For 11 crystals of three elements, the formation energy, minimum direct gap, effective electron mass and effective hole mass given below were calculated with SCAN using VASP.

| crystal | structure | formation energy (eV/atom) | minimum direct gap (eV) | electron mass (mₑ) | hole mass (mₑ) |
|---|---|---|---|---|---|
| Al4Sb3As | I-42m | -0.29 | 1.3 | 0.224 | 0.2 |
| Al3SbAs2 | P3m1 | -0.43 | 1.1 | 0.330 | 0.2 |
| RbLi2Sb | Heusler | -0.50 | 1.9 | 0.415 | 0.3 |
| GaBN2 | R3m | -0.59 | 3.7 | 0.433 | 0.6 |
| NaLi2As | Heusler | -0.70 | 2.3 | 0.302 | 0.3 |
| ZrPtGe | half-Heusler | -1.32 | 2.0 | 1.162 | 0.4 |
| KAgCl2 | P-3m1 | -1.37 | 3.2 | 0.391 | 1.6 |
| AlGaO3 | I4/mcm | -2.28 | 1.0 | 0.208 | 1.5 |
| CsCaBr3 | cubic perovskite | -2.36 | 5.4 | 0.344 | 1.4 |
| LuSbO4 | P2_12_12 | -2.58 | 2.3 | 0.374 | 1.7 |
| LuScO3 | R-3c | -3.64 | 3.5 | 0.680 | 0.8 |

Comparing any two crystals, the one with the larger effective hole mass usually has the lower formation energy. KAgCl2 and LuScO3 go against this tendency: KAgCl2 has the larger effective hole mass (1.6 mₑ against 0.8 mₑ), yet its formation energy, -1.37 eV/atom, is higher than that of LuScO3, -3.64 eV/atom. Among these crystals, LuScO3 has the lowest formation energy, -3.64 eV/atom, while that of Al4Sb3As is highest, -0.29 eV/atom. Averaged over the 3 crystals that contain oxygen, the formation energy is -2.83 eV/atom. For the remaining crystals the mean is -0.94 eV/atom.